Calculated density and volume per atom of crystals that contain zinc

The table lists the density and volume per atom of 12 crystals that contain zinc, calculated with PBE in Quantum ESPRESSO 7.5. Mean atomic masses follow from the formulas, not from the calculations.

```
crystal,structure,mean atomic mass (u),density (g/cm³),volume per atom (Å³)
ZnHgSe2,P-4m2,106,6.5,26.91
Zn3Te2Se,I-4m2,88,5.3,27.44
SrZnAsF,P4/nmm,62,5.2,19.68
Cu2ZnSnS4,I-4,55,4.5,20.48
Zn2SeO,P-4m2,56,5.4,17.19
Zn2Al5,C2/m,38,3.9,16.18
Zn2NiPd,P4/mmm,74,9.3,13.23
ZnSeO4,Cmcm,35,4.5,12.88
Zn3Cu2O5,R3m,40,5.5,12.11
Na2ZnGeO4,C2/m,31,4.8,10.81
ZnGa2Te4,I-4,102,5.4,31.43
Mg5ZnO6,P2/m,24,4.0,9.71
```

The density is highest for Zn2NiPd and lowest for Zn2Al5, at 9.3 g/cm³ and 3.9 g/cm³. As a rule, the mean atomic mass is higher where the density is higher. The tendency fails for Zn3Cu2O5 compared with Zn3Te2Se: density 5.5 g/cm³ against 5.3 g/cm³, yet mean atomic mass 40 u against 88 u, so its mean atomic mass is lower despite its higher density. More room per atom makes Zn3Te2Se the less dense crystal: 27.44 Å³, compared with 12.11 Å³ for Zn3Cu2O5. This more than offsets its heavier atoms. For Zn3Cu2O5 the density is 5.5 g/cm³ and the mean atomic mass is 40 u. For ZnGa2Te4 they are 5.4 g/cm³ and 102 u, so only the mean atomic mass differs clearly.